Here are 12 crystals of three elements. Their band gap, volume per atom and Young's modulus were calculated with WC in Quantum ESPRESSO 7.5.

| crystal | structure | band gap (eV) | volume per atom (Å³) | Young's modulus (GPa) |
|---|---|---|---|---|
| SrHfO3 | cubic perovskite | 3.775 | 13.9 | 257.1 |
| SrZrO3 | cubic perovskite | 3.302 | 14.1 | 236.5 |
| KCdF3 | cubic perovskite | 2.891 | 17.0 | 58.8 |
| TiGeO3 | cubic perovskite | 1.999 | 11.4 | 231.4 |
| TaFeSb | half-Heusler | 0.855 | 17.1 | 244.3 |
| NbFeSb | half-Heusler | 0.527 | 17.1 | 223.1 |
| Sc3SnC | Pm-3m | 0.000 | 18.0 | 206.0 |
| HfRh3B | Pm-3m | 0.000 | 13.7 | 290.5 |
| ZrFe2Sn | Heusler | 0.000 | 14.6 | 268.2 |
| LaRh3B | Pm-3m | 0.000 | 15.2 | 189.9 |
| Hg3PbTe4 | P-43m | 0.000 | 37.8 | 10.6 |
| Sc3PbC | Pm-3m | 0.000 | 18.4 | 195.6 |

The Young's modulus ranges from 10.6 GPa for Hg3PbTe4 to 290.5 GPa for HfRh3B. A larger volume per atom usually goes with a lower Young's modulus. One exception is ZrFe2Sn. Its volume per atom is larger than that of TiGeO3 (14.6 Å³ vs 11.4 Å³), but its Young's modulus is higher (268.2 GPa vs 231.4 GPa). Similar volume per atom does not mean similar Young's modulus: KCdF3 and NbFeSb have 17.0 Å³ and 17.1 Å³, but 58.8 GPa and 223.1 GPa.